Tabulated density of states near the Fermi level, mean nearest-neighbour distance and formation energy of crystals that contain copper

Listed below are 8 crystals that contain copper together with their density of states near the Fermi level, mean nearest-neighbour distance and formation energy. These values were obtained from PBEsol calculations in VASP.

| crystal | structure | DOS within 0.2 eV of the Fermi level (states/eV per atom) | mean nearest-neighbour distance (Å) | formation energy (eV/atom) |
|---|---|---|---|---|
| Co3Ni3Cu2 | P4mm | 1.20 | 2.4475 | 0.090 |
| CuAuPt2 | Heusler | 0.91 | 2.6778 | 0.080 |
| Ti3AlCu4 | Im-3m | 0.88 | 2.6136 | −0.105 |
| CoCu3 | R-3m | 0.67 | 2.4888 | 0.080 |
| GaCuTe2 | I4_1/amd | 0.52 | 2.7177 | −0.088 |
| Cu2GeSnP4 | I-4 | 0.48 | 2.2880 | −0.032 |
| CuGeTeSe | P4/mmm | 0.45 | 2.6969 | −0.062 |
| Mg2CdCuO4 | Pm | 0.38 | 1.9836 | −1.655 |

As a rule, though not without exceptions, the crystals with the higher density of states near the Fermi level are also those with the higher formation energy. This does not hold for Ti3AlCu4 and Cu2GeSnP4. The density of states near the Fermi level is 0.88 states/eV per atom for Ti3AlCu4 and 0.48 states/eV per atom for Cu2GeSnP4, whereas the formation energy is −0.105 eV/atom for Ti3AlCu4 and −0.032 eV/atom for Cu2GeSnP4, so that the formation energy of Ti3AlCu4 is lower.